Here are mean nearest-neighbour distance, maximum zone-centre phonon frequency without LO shift and density for 7 crystals that contain oxygen. None of these are measured. They were calculated with SevenNet-l3i5 in SevenNet. Mean atomic mass comes from the formula alone. No calculation is needed.

| crystal | mean nearest-neighbour distance (Å) | max. phonon at Γ, no LO shift (cm⁻¹) | mean atomic mass (u) | density (g/cm³) |
|---|---|---|---|---|
| Na2O (Pn-3m) | 2.195 | 421.8 | 20.7 | 1.6 |
| Ba2ScTaO6 (Pmm2) | 2.173 | 716.8 | 59.7 | 6.8 |
| GePb3O5 (I4/mcm) | 2.134 | 698.9 | 86.0 | 9.0 |
| ZrHf3O8 (I-42m) | 2.062 | 694.3 | 62.9 | 9.2 |
| ZrTiO4 (Cmmm) | 2.010 | 751.7 | 33.8 | 4.7 |
| HfVO4 (I4_1md) | 1.956 | 796.6 | 48.9 | 7.0 |
| Al2O3 (P-4m2) | 1.951 | 831.6 | 20.4 | 3.3 |

Mean nearest-neighbour distance and maximum zone-centre phonon frequency without LO shift tend to move in opposite directions. Where the mean nearest-neighbour distance is larger, the maximum zone-centre phonon frequency without LO shift is usually lower. The tendency does not hold for Ba2ScTaO6 and ZrHf3O8. The mean nearest-neighbour distance is 2.173 Å for Ba2ScTaO6 and 2.062 Å for ZrHf3O8. The maximum zone-centre phonon frequency without LO shift is 716.8 cm⁻¹ for Ba2ScTaO6 and 694.3 cm⁻¹ for ZrHf3O8, so higher for Ba2ScTaO6. Al2O3 has the highest maximum zone-centre phonon frequency without LO shift, at 831.6 cm⁻¹. Na2O has the lowest, at 421.8 cm⁻¹.